Formation energy, bulk modulus and volume per atom of selected crystals that contain lead

For 11 crystals that contain lead, the formation energy, bulk modulus and volume per atom given below were computed with SIESTA at the LDA level. The mean atomic mass is not a computed quantity but follows directly from the chemical formula.

```
crystal             formation energy (eV/atom)  mean atomic mass (u)  bulk modulus (GPa)  volume per atom (Å³)
SrNb2PbO6 (Fm-3m)                       -2.973                 57.66              211.37                 12.81
ScTaPb2O6 (P4/mmm)                      -2.775                 73.63              189.64                 12.97
CoPb (CsCl type)                         0.637                133.07              122.36                 16.55
LiAgPbN2 (P-4m2)                         0.344                 70.00               94.77                 14.56
AgPb (P4/mmm)                            0.148                157.53               84.11                 21.97
Si6SnPb (R3m)                            0.211                 61.80               73.11                 23.36
CdPbSe2 (R-3m)                          -0.538                119.39               69.22                 24.78
SrPb3S4 (Pm-3m)                         -1.152                104.68               64.34                 25.54
MgPbTeSe (R3m)                          -0.760                109.52               56.06                 26.64
GeSnPb2 (P-4m2)                          0.244                151.44               41.58                 34.34
Cs2CdPbI6 (Fm-3m)                       -1.402                134.68               25.30                 42.60
```

The bulk modulus ranges from 25.30 GPa for Cs2CdPbI6 to 211.37 GPa for SrNb2PbO6. The volume per atom generally runs counter to the bulk modulus, being smaller in crystals whose bulk modulus is higher. A counterexample is given by CoPb and LiAgPbN2. With a bulk modulus of 122.36 GPa, CoPb exceeds LiAgPbN2 (94.77 GPa) in this respect, but its volume per atom, 16.55 Å³, is larger than the 14.56 Å³ found for LiAgPbN2.